Crystals that contain sulfur: elastic constant C13 and Poisson's ratio

The table lists the elastic constant C13 and Poisson's ratio of 7 crystals that contain sulfur. All values were calculated with r2SCAN+D3(BJ)-ATM in the unnamed plane-wave code.

\begin{tabular}{lrrr}
\hline
crystal & structure & C13 (GPa) & Poisson's ratio \\
\hline
Mg2SeS & P-4m2 & 49.2 & 0.347 \\
MgZnSeS & P3m1 & 41.7 & 0.338 \\
La3Te2S & I4/mmm & 28.6 & 0.295 \\
SnSeS & P3m1 & 10.4 & 0.240 \\
ZrTiS4 & P-3m1 & 8.2 & 0.215 \\
WMoSe2S2 & P-6m2 & 9.3 & 0.214 \\
HfTiS4 & P-3m1 & 7.8 & 0.212 \\
\hline
\end{tabular}

The elastic constant C13 of Mg2SeS is the highest in this set, at 49.2 GPa. At the other end, HfTiS4 has an elastic constant C13 of 7.8 GPa. The Poisson's ratio generally increases with the elastic constant C13. This holds for most, though not necessarily all, of the crystals. An example against the trend is WMoSe2S2. Its elastic constant C13 of 9.3 GPa exceeds the 8.2 GPa of ZrTiS4. Its Poisson's ratio of 0.214 is nonetheless lower than that of ZrTiS4, which is 0.215.